Below are lattice parameter c, formation energy and volume per atom of 7 crystals of space group C222 that contain germanium. All values come from PBEsol calculations run in CP2K 2026.2.

```
crystal      c (Å)  formation energy (eV/atom)  volume per atom (Å³)
Si2GeS6       7.06                      −0.307                27.168
Ti2NbGe6      6.83                      −0.448                16.084
Ti2TaGe6      6.81                      −0.411                16.002
Ti2VGe6       6.75                      −0.381                15.500
Ti2GeO6       6.19                      −2.494                18.901
Ti3Pt3SiGe2   5.92                      −0.935                17.227
Si2GeO6       5.70                      −2.309                14.765
```

The formation energy spans −2.494 eV/atom (Ti2GeO6) to −0.307 eV/atom (Si2GeS6). In most cases a larger lattice parameter c comes with a higher formation energy. Not every pair follows this. For Ti2NbGe6 the lattice parameter c is 6.83 Å, for Ti2VGe6 it is 6.75 Å, yet the formation energy of Ti2NbGe6, at −0.448 eV/atom, is lower than the −0.381 eV/atom of Ti2VGe6. Along Ti2VGe6 −0.381 eV/atom, Ti2NbGe6 −0.448 eV/atom, Ti2TaGe6 −0.411 eV/atom, one element moves down its group, but the formation energy neither rises nor falls all the way.